## Density of states near the Fermi level and work function of films with (10-10) faces

The table collects PBE results from Quantum ESPRESSO 7.5 for the density of states near the Fermi level and work function of 10 films with (10-10) faces. The calculations start from structures relaxed with PBEsol.

| crystal | crystal structure | film | DOS within 0.2 eV of the Fermi level (states/eV per atom) | work function (eV) |
|---|---|---|---|---|
| ZrN(10-10) | NiAs type | 5.5 Å | 0.2 | 3.83 |
| Tc(10-10) | hcp | 9.4 Å | 1.1 | 4.51 |
| IrSn(10-10) | NiAs type | 13.8 Å | 0.5 | 4.39 |
| Ti3Ta(10-10) | – | 10 Å, Ta at the surface | 1.6 | 4.76 |
| Ta6Ga2InC3(10-10) | – | 8 Å, In at the surface | 0.6 | 4.17 |
| PdTe2(10-10) | CdI2 type | 17.5 Å | 0.4 | 4.71 |
| Ti(10-10) | – | 10 Å, Ti at the surface | 1.6 | 3.86 |
| AuSn(10-10) | – | 8 Å, Sn at the surface | 0.5 | 4.18 |
| Ta2WCN2(10-10) | – | 9 Å, C at the surface | 0.5 | 4.63 |
| YSc2N3(10-10) | P-3m1 | 5.6 Å | 0.5 | 3.71 |

We find no clear connection between the work function and the density of states near the Fermi level of these crystals. The mean density of states near the Fermi level is 0.4 states/eV per atom among the 3 crystals that contain nitrogen and 0.9 states/eV per atom among the others. Close agreement in work function, 3.83 eV for ZrN(10-10) and 3.86 eV for Ti(10-10), comes with a clear difference in density of states near the Fermi level, 0.2 states/eV per atom and 1.6 states/eV per atom.